## Films with (001) faces, calculated ionisation energy and band gap

We calculated ionisation energy and band gap for 17 films with (001) faces with PBE, using VASP. The table gives the results.

\begin{tabular}{lrrrr}
\hline
crystal & crystal structure & film & ionisation energy (eV) & band gap (eV) \\
\hline
Na2SO4(001) & Fddd & 9.4 Å & 6.95 & 4.65 \\
CsCl(001) & rock salt & 10.6 Å & 5.77 & 4.60 \\
HfO2(001) & I4\_1/amd & 7.9 Å & 5.92 & 3.73 \\
AlN(001) & rock salt & 6.1 Å & 4.89 & 3.17 \\
ScTaO4(001) & P2/c & 5.2 Å & 6.82 & 2.95 \\
MgS(001) & rock salt & 7.8 Å & 5.58 & 2.74 \\
SiGeO4(001) & P2\_1 & 14.3 Å & 8.06 & 2.57 \\
AlGaS3(001) & C2/m & 6.9 Å & 6.64 & 1.89 \\
ZnS2(001) & Pa-3 & 6.0 Å & 5.23 & 1.48 \\
Ta3N5(001) & Cmcm & 15.5 Å & 4.80 & 1.23 \\
MgZnO2(001) & I4\_1/amd & 6.5 Å & 4.56 & 1.21 \\
Si(001) & diamond & 10.9 Å, H-capped & 5.02 & 1.20 \\
Ge(001) & P4\_32\_12 & 10.7 Å, H-capped & 5.08 & 1.12 \\
RuP4(001) & P-1 & 18.8 Å & 5.06 & 0.42 \\
SrCuO2(001) & Cmcm & 4.0 Å & 4.22 & 0.38 \\
MoSBr(001) & F-43m & 5.0 Å & 4.78 & 0.24 \\
ScN(001) & rock salt & 6.8 Å & 3.50 & 0.17 \\
\hline
\end{tabular}

The band gap and the ionisation energy largely follow each other: a larger band gap usually comes with a higher ionisation energy. The trend does not hold for CsCl(001) and SiGeO4(001). With 4.60 eV against 2.57 eV, the band gap of CsCl(001) is larger, while its ionisation energy, 5.77 eV against 8.06 eV, is lower. Likewise, AlN(001) combines a larger band gap than AlGaS3(001) (3.17 eV versus 1.89 eV) with a lower ionisation energy (4.89 eV versus 6.64 eV). The 3 crystals that contain nitrogen have a mean ionisation energy of 4.40 eV, the others one of 5.69 eV. The ionisation energy ranges from 3.50 eV for ScN(001) to 8.06 eV for SiGeO4(001).